The 12 crystals of space group P4/mmm that contain platinum in the table were treated with PBEsol in CP2K 2026.2, and their maximum atomic spin moments are given as calculated. Unlike the other columns, the mean atomic mass comes from the formula, not from the calculations.

\begin{tabular}{lrr}
\hline
crystal & max. spin moment of an atom (μB) & mean atomic mass (u) \\
\hline
CoPt & 2.0 & 127 \\
NiPt & 0.8 & 127 \\
FeNiPt2 & 3.3 & 126 \\
MnPt & 4.1 & 125 \\
Mn2Pd5Pt & 4.3 & 105 \\
VNiPt & 0.5 & 102 \\
NbCo2Pt & 0.5 & 101 \\
MnFeNiPt & 3.6 & 91 \\
Mn2CoPt & 3.6 & 91 \\
MnNi6Pt & 3.4 & 75 \\
Fe6NiPt & 2.8 & 74 \\
Al6Co3PtRu2 & 0.3 & 61 \\
\hline
\end{tabular}

Between the mean atomic mass and the maximum atomic spin moment of these crystals there is no clear connection. Averaged over the 5 crystals that contain manganese, the maximum atomic spin moment is 3.8 μB, against 1.5 μB for the rest.

With a mean atomic mass of 127 u, CoPt nearly matches MnPt at 125 u, yet the maximum atomic spin moment differs markedly, 2.0 μB against 4.1 μB. Among these crystals, the maximum atomic spin moment is largest for Mn2Pd5Pt (4.3 μB) and smallest for Al6Co3PtRu2 (0.3 μB).